Computed electronic permittivity, volume per atom and static permittivity, crystals of space group Fm-3m

Here we list 16 crystals of space group Fm-3m together with their electronic permittivity, volume per atom and static permittivity. The values are results of r2SCAN calculations that we run in the unnamed plane-wave code.

| crystal | electronic relative permittivity | volume per atom (Å³) | static relative permittivity |
|---|---|---|---|
| Sr2SiGeO6 | 3.9 | 10.37 | 19 |
| Sr2NbAlO6 | 4.2 | 11.81 | 26 |
| K2NaAlF6 | 1.9 | 13.21 | 6 |
| Sr2ScNbO6 | 4.5 | 13.25 | 119 |
| Ba2ZnMoO6 | 4.9 | 13.34 | 38 |
| Ba2ZrPdO6 | 6.4 | 13.74 | 24 |
| K2SiF6 | 1.9 | 14.41 | 5 |
| Ba2YSbO6 | 4.0 | 15.00 | 22 |
| Cs2YAgF6 | 2.4 | 19.61 | 10 |
| Cs2GeF6 | 2.0 | 20.14 | 5 |
| Cs2PtF6 | 2.2 | 20.47 | 5 |
| Cs2ZrF6 | 2.1 | 21.89 | 7 |
| Cs2LiYCl6 | 2.8 | 28.88 | 9 |
| Cs2AgSbCl6 | 4.1 | 30.72 | 12 |
| Cs2LiLaCl6 | 2.8 | 30.86 | 10 |
| Cs2TeCl6 | 3.1 | 32.84 | 7 |

Averaging the static permittivity gives 55 over the 3 crystals that contain strontium and 12 over the others. As a rule, where the static permittivity is higher, the electronic permittivity is higher too. One departure is seen for Cs2YAgF6, whose static permittivity of 10 is higher than the 7 of Cs2TeCl6, while its electronic permittivity of 2.4 is lower than the 3.1 of Cs2TeCl6. We see the same break for K2NaAlF6 compared with Cs2PtF6. The static permittivity of K2NaAlF6 is higher, at 6 against 5 for Cs2PtF6, while its electronic permittivity is lower, at 1.9 against 2.2.